For this entry we calculated the formation energies of 9 crystals that contain gold, using PBE as implemented in GPAW. Unlike the other columns, the mean atomic mass is simply worked out from the formula.

```
crystal	formation energy (eV/atom)	mean atomic mass (u)
AuPdPb8 (C222)	-0.09	196
LaAuTe2 (R-3m)	-0.79	148
Ga2InAu3Sb2 (Pmm2)	-0.07	136
InAuAsCl (Pmn2_1)	-0.18	106
Y3Au3Se4S2 (R3)	-1.08	103
CuAuCl2 (P4/mmm)	-0.03	83
Ca6GaAu (C2/m)	-0.28	63
KAuS5 (Ibam)	-0.34	57
Ag3AuAs4O12 (C2)	-0.73	51
```

Of all the entries, CuAuCl2 has the highest formation energy, at −0.03 eV/atom, and Y3Au3Se4S2 has the lowest, at −1.08 eV/atom. Knowing the mean atomic mass of a crystal here does not tell you much about its formation energy.